## Band gap and volume per atom across a set of crystals of space group Imma

The table lists 11 crystals of space group Imma together with their band gap and volume per atom, as calculated with rev-vdW-DF2 in CP2K 2026.2. The mean atomic mass is not a calculated result. It follows directly from the formula.

```json
[
  {"crystal": "MoGeS4", "mean atomic mass (u)": 49.47, "band gap (eV)": 0.00, "volume per atom (Å³)": 20.1},
  {"crystal": "HfSnTe2S2", "mean atomic mass (u)": 102.75, "band gap (eV)": 0.00, "volume per atom (Å³)": 28.1},
  {"crystal": "ZrVW", "mean atomic mass (u)": 108.67, "band gap (eV)": 0.00, "volume per atom (Å³)": 17.3},
  {"crystal": "SiGe2", "mean atomic mass (u)": 57.78, "band gap (eV)": 0.43, "volume per atom (Å³)": 22.7},
  {"crystal": "Zn2SnO4", "mean atomic mass (u)": 44.78, "band gap (eV)": 0.65, "volume per atom (Å³)": 12.1},
  {"crystal": "SrSnO3", "mean atomic mass (u)": 50.87, "band gap (eV)": 1.45, "volume per atom (Å³)": 13.9},
  {"crystal": "Ca2SnO4", "mean atomic mass (u)": 37.55, "band gap (eV)": 1.79, "volume per atom (Å³)": 15.2},
  {"crystal": "SrTiO3", "mean atomic mass (u)": 36.70, "band gap (eV)": 1.86, "volume per atom (Å³)": 12.1},
  {"crystal": "Mg2SnO4", "mean atomic mass (u)": 33.05, "band gap (eV)": 2.24, "volume per atom (Å³)": 12.1},
  {"crystal": "SrZrO3", "mean atomic mass (u)": 45.37, "band gap (eV)": 3.53, "volume per atom (Å³)": 14.2},
  {"crystal": "SrHfO3", "mean atomic mass (u)": 62.82, "band gap (eV)": 4.02, "volume per atom (Å³)": 13.7}
]
```

The series SrTiO3 12.1 Å³, SrZrO3 14.2 Å³, SrHfO3 13.7 Å³ changes one element down a group, but the volume per atom goes up at some steps and down at others. Where the band gap is larger, the volume per atom is usually smaller. A case that breaks the pattern is SrZrO3 next to Zn2SnO4. Its band gap is larger, 3.53 eV compared with 0.65 eV, and still its volume per atom is larger, 14.2 Å³ compared with 12.1 Å³. If we take only the 7 crystals that contain oxygen, their mean volume per atom is 13.3 Å³, while the rest of the table averages 22.1 Å³.